The table below lists the bulk modulus and longitudinal speed of sound of 12 crystals that contain sodium, as calculated with PET-OMat-S+D3(BJ) in UPET.

| crystal | structure | bulk modulus (GPa) | longitudinal speed of sound (km/s) |
|---|---|---|---|
| K2Na2H4Se3S | Cm | 15 | 3.006 |
| K2Na2H4SeS3 | Cm | 18 | 3.509 |
| CsNaPb2Br6 | P4/mmm | 19 | 2.725 |
| Cs2NaInCl6 | Fm-3m | 22 | 3.378 |
| Cs2NaAlCl6 | Fm-3m | 24 | 3.654 |
| Na3LiGe4 | Pnma | 25 | 3.378 |
| Na2Se2S | Cmc2_1 | 27 | 3.596 |
| Na4Se5S | Cm | 28 | 3.392 |
| Na2MgSe2 | Ibam | 28 | 3.706 |
| Na2GaCoO4 | C2/m | 130 | 6.949 |
| NaLiAlCoO4 | Cm | 143 | 7.979 |
| NaLaMgMoO6 | F-43m | 145 | 6.218 |

As a rule, though not always, the crystals whose longitudinal speed of sound is higher are also those whose bulk modulus is higher. The tendency has exceptions. One is Cs2NaAlCl6, which has a higher longitudinal speed of sound than Na4Se5S (3.654 km/s against 3.392 km/s) but a bulk modulus of 24 GPa, lower than the 28 GPa of Na4Se5S.

K2Na2H4SeS3 and Na3LiGe4 also run against the tendency. Although the longitudinal speed of sound of K2Na2H4SeS3 is higher (3.509 km/s, compared with 3.378 km/s for Na3LiGe4), its bulk modulus is lower, at 18 GPa as opposed to 25 GPa. The mean longitudinal speed of sound is 7.049 km/s for the 3 crystals that contain oxygen and 3.372 km/s for the rest of the table.